Minimum direct gap, electron affinity and ionisation energy of films with (11-20) faces, calculated values

Here are the minimum direct gap, electron affinity and ionisation energy of 10 films with (11-20) faces. None of these values is taken from experiment: each comes from my own BLYP calculation in VASP. All structures were first relaxed with PBE, and I used them as they were.

| crystal | crystal structure | film | minimum direct gap (eV) | electron affinity (eV) | ionisation energy (eV) |
|---|---|---|---|---|---|
| MgZnO2(11-20) | P3m1 | 8.2 Å | 2.17 | 3.445 | 5.616 |
| CdPbTe2(11-20) | R-3m | 9.0 Å | 1.22 | 3.853 | 4.580 |
| InAuTe2(11-20) | R3m | 9.3 Å | 0.73 | 4.076 | 4.807 |
| MgSnAs2(11-20) | R3m | 4.3 Å | 1.29 | 3.905 | 5.136 |
| Pb5SeS4(11-20) | R-3m | 4.3 Å | 1.68 | 2.908 | 4.585 |
| CaCd2As2(11-20) | P-3m1 | 6.7 Å | 0.17 | 4.005 | 4.179 |
| SnPbTe2(11-20) | R-3m | 9.2 Å | 0.82 | 3.635 | 4.394 |
| SiGe5(11-20) | P3m1 | 8.1 Å, H-capped | 1.33 | 3.338 | 4.355 |
| GaCuAsBr(11-20) | R3m | 8.1 Å | 1.30 | 3.687 | 4.989 |
| CdTe(11-20) | wurtzite | 11.7 Å | 1.36 | 3.776 | 5.133 |

I find the largest minimum direct gap for MgZnO2(11-20) (2.17 eV) and the smallest for CaCd2As2(11-20) (0.17 eV). The electron affinity and the minimum direct gap tend to move in opposite directions: where the electron affinity is larger, the minimum direct gap is mostly smaller. Not every pair follows this. For MgSnAs2(11-20) the electron affinity is 3.905 eV and for SnPbTe2(11-20) it is 3.635 eV, so MgSnAs2(11-20) has the larger electron affinity, yet the minimum direct gap of MgSnAs2(11-20), 1.29 eV, is larger than that of SnPbTe2(11-20), 0.82 eV.